Table entries give the formation energy, density and volume per atom for 21 crystals that contain nitrogen. These values come from PBE+D3(BJ) calculations carried out in Quantum ESPRESSO. The mean atomic mass is determined by the formula and does not depend on the calculations.

| crystal | structure | formation energy (eV/atom) | density (g/cm³) | volume per atom (Å³) | mean atomic mass (u) |
|---|---|---|---|---|---|
| Li2N3 | C2/m | 0.1576 | 2.117 | 8.768 | 11.18 |
| AlB5N6 | P-62m | -1.0896 | 2.397 | 9.531 | 13.76 |
| B6PN5 | P-6m2 | -0.5229 | 2.260 | 10.157 | 13.82 |
| B4PN3 | P-6m2 | -0.2603 | 2.252 | 10.711 | 14.53 |
| Al3B5N8 | P3m1 | -0.5837 | 2.628 | 9.755 | 15.44 |
| B2PN | Cmm2 | -0.2345 | 2.197 | 12.586 | 16.65 |
| AlB3P2N2 | Pmm2 | -0.1718 | 2.345 | 13.220 | 18.67 |
| B7SbN8 | Pmm2 | -0.3120 | 3.196 | 10.049 | 19.34 |
| AlGaB2N4 | Pmm2 | -0.1890 | 3.689 | 9.811 | 21.79 |
| GaB3P2N2 | Pmm2 | -0.0342 | 2.946 | 13.537 | 24.01 |
| Al2PN | P-4m2 | -0.7506 | 2.800 | 14.672 | 24.74 |
| BaSrH3NO6 | P-6 | -1.6371 | 3.799 | 12.310 | 28.16 |
| Al3B3SbP2N3 | P-62m | -0.2441 | 3.217 | 14.585 | 28.26 |
| Al4B4As3PN4 | P-6m2 | -0.2347 | 3.259 | 14.742 | 28.93 |
| InB3P2N2 | P2_1/m | 0.0406 | 3.647 | 13.501 | 29.65 |
| InB3P2N2 | Pmm2 | 0.2615 | 3.440 | 14.312 | 29.65 |
| B5Sb3N8 | P3m1 | 0.1437 | 4.670 | 11.809 | 33.21 |
| In2B4AsN5 | P3m1 | -0.2448 | 5.025 | 11.507 | 34.82 |
| B2SbN | Cmm2 | 0.6334 | 4.375 | 14.934 | 39.35 |
| MgZnBrN | R3m | -0.7009 | 5.144 | 14.817 | 45.90 |
| InN | zinc blende | 0.0305 | 6.771 | 15.797 | 64.41 |

The density ranges from 2.117 g/cm³ for Li2N3 to 6.771 g/cm³ for InN. Where the density is higher, the mean atomic mass is mostly higher too. AlB5N6 and B2PN run against this tendency. AlB5N6 has the higher density (2.397 g/cm³ against 2.197 g/cm³), yet its mean atomic mass is lower (13.76 u against 16.65 u). The density of B2PN is lower than that of AlB5N6 despite its heavier atoms. The explanation lies in the volume per atom. For B2PN it is 12.586 Å³, and for AlB5N6 it is 9.531 Å³. Density is the mean atomic mass divided by this volume, so the larger volume of B2PN accounts for the difference. AlGaB2N4 and Al3B3SbP2N3 form a second exception. AlGaB2N4 has the higher density of the two, at 3.689 g/cm³ against 3.217 g/cm³. Its mean atomic mass, however, is lower than that of Al3B3SbP2N3, at 21.79 u against 28.26 u. The heavier atoms of Al3B3SbP2N3 would, taken alone, make it denser than AlGaB2N4. Its atoms, however, take up more room. The volume per atom is 14.585 Å³ for Al3B3SbP2N3 and 9.811 Å³ for AlGaB2N4. Since density is mean atomic mass over volume per atom, this difference decides the outcome. The mean density is 4.721 g/cm³ for the 4 crystals that contain indium. It is 3.135 g/cm³ for all other crystals in the table. The series AlB3P2N2 2.345 g/cm³, GaB3P2N2 2.946 g/cm³, InB3P2N2 (Pmm2) 3.440 g/cm³ shows the density increasing steadily as one element moves down its group.

Such calculations do not establish that the crystals can be made. Some of them have been described only on paper.